Change in volume per atom, maximum gap near the Fermi level and distance to the site's neighbours across a set of point defects in crystals that contain scandium

The table below gives the change in volume per atom, maximum gap near the Fermi level and distance to the site's neighbours of 6 point defects in crystals that contain scandium, calculated with PBE in CP2K 2026.2.

| crystal | crystal structure | defect | change in volume (%) | max. gap near the Fermi level (eV) | mean distance to neighbours (Å) |
|---|---|---|---|---|---|
| Sc3GaN4 | R-3m | 6.25% S | 3.381 | 0.52 | 2.40 |
| Y2ScInN4 | R3m | 25% O | −0.914 | 1.01 | 2.40 |
| ScInN2 | P2/m | C-doped, cell of 24 atoms | 0.860 | 1.04 | 2.32 |
| Sc5AlN6 | P2/m | 20% Mg | −0.741 | 0.63 | 2.29 |
| ScAlGa2N4 | P-42m | Y-doped, cell of 32 atoms | 3.613 | 2.12 | 2.23 |
| ScAlCu2O4 | P2/m | 25% Cd | 3.892 | 1.16 | 2.16 |

Here distance to the site's neighbours and maximum gap near the Fermi level tend to go in opposite directions: where the distance to the site's neighbours is larger, the maximum gap near the Fermi level is mostly smaller. The tendency does not hold everywhere. Take Y2ScInN4 with 25% O and Sc5AlN6 with 20% Mg: Y2ScInN4 with 25% O has the larger distance to the site's neighbours, 2.40 Å against 2.29 Å, but its maximum gap near the Fermi level of 1.01 eV is larger than the 0.63 eV of Sc5AlN6 with 20% Mg. Of all the crystals listed, Y-doped ScAlGa2N4 has the largest maximum gap near the Fermi level (2.12 eV) and Sc3GaN4 with 6.25% S the smallest (0.52 eV).